This table collects calculated values for 9 crystals of space group R-3m that contain oxygen. The properties shown are density, net spin moment per atom and mean nearest-neighbour distance, and every value comes from PBE calculations in the unnamed code.

| crystal | density (g/cm³) | net moment per atom (μB) | mean nearest-neighbour distance (Å) |
|---|---|---|---|
| Li2MgMn3O8 | 3.9 | 0.643 | 1.928 |
| NaFeO2 | 4.2 | 1.238 | 2.158 |
| Li2Mn3CdO8 | 4.3 | 0.643 | 1.920 |
| Li2Mn3CoO8 | 4.5 | 0.571 | 1.930 |
| Mn3Fe3O8 | 4.9 | 1.795 | 1.984 |
| MnO | 5.4 | 0.000 | 2.217 |
| FeO | 6.1 | 0.000 | 2.145 |
| RbErO2 | 6.8 | 0.750 | 2.470 |
| Mn3SnO | 7.3 | 0.000 | 2.204 |

- The density spans a range from 3.9 g/cm³ for Li2MgMn3O8 up to 7.3 g/cm³ for Mn3SnO. These are the lowest and highest values in the table.
- Comparing any two crystals in the table, the one with the larger mean nearest-neighbour distance will usually have the higher density too. This is a general pattern rather than a rule without exceptions.
- One exception is given by NaFeO2 and Li2Mn3CoO8, with values of mean nearest-neighbour distance of 2.158 Å and 1.930 Å and values of density of 4.2 g/cm³ and 4.5 g/cm³. Here the crystal with the larger mean nearest-neighbour distance, NaFeO2, has the lower density.